**Computed layer spacing, work function, mean nearest-neighbour distance and energy above the bulk across sheets that contain tantalum**

Set: 10 sheets that contain tantalum. Quantities: layer spacing, work function, mean nearest-neighbour distance and energy above the bulk. Source: PBE+D3(BJ) calculations in GPAW 26.7.0.

<table>
<tr><th>crystal</th><th>form</th><th>layer spacing (Å)</th><th>work function (eV)</th><th>mean nearest-neighbour distance (Å)</th><th>energy above the bulk (J/m²)</th></tr>
<tr><td>TaSbSe4</td><td>3 layers</td><td>6.19</td><td>5.4</td><td>2.6156</td><td>0.5</td></tr>
<tr><td>LiTa2S4</td><td>2 layers</td><td>12.16</td><td>5.8</td><td>2.4724</td><td>0.6</td></tr>
<tr><td>TaNb2Se6</td><td>2 layers</td><td>6.13</td><td>5.1</td><td>2.5635</td><td>0.6</td></tr>
<tr><td>Hf3TaSe7S</td><td>2 layers</td><td>6.08</td><td>5.0</td><td>2.5876</td><td>0.5</td></tr>
<tr><td>TaSnSe2S2</td><td>2 layers</td><td>5.84</td><td>5.4</td><td>2.5515</td><td>0.4</td></tr>
<tr><td>TaTe2</td><td>5 layers</td><td>6.60</td><td>5.0</td><td>2.7832</td><td>0.7</td></tr>
<tr><td>TaNbO4</td><td>2 layers</td><td>4.93</td><td>6.9</td><td>2.0245</td><td>0.5</td></tr>
<tr><td>TaW3S8</td><td>2 layers</td><td>5.95</td><td>5.7</td><td>2.4122</td><td>0.6</td></tr>
<tr><td>TaSnS4</td><td>3 layers</td><td>5.66</td><td>5.5</td><td>2.4873</td><td>0.4</td></tr>
<tr><td>HfTaSe4</td><td>2 layers</td><td>6.10</td><td>4.8</td><td>2.6157</td><td>0.6</td></tr>
</table>

The work function is largest for TaNbO4 and smallest for HfTaSe4. The two values are 6.9 eV and 4.8 eV. In most cases, where the work function is larger, the mean nearest-neighbour distance is smaller. TaSbSe4 goes against this. Its work function is larger than that of TaNb2Se6 (5.4 eV against 5.1 eV). Yet its mean nearest-neighbour distance is larger (2.6156 Å against 2.5635 Å).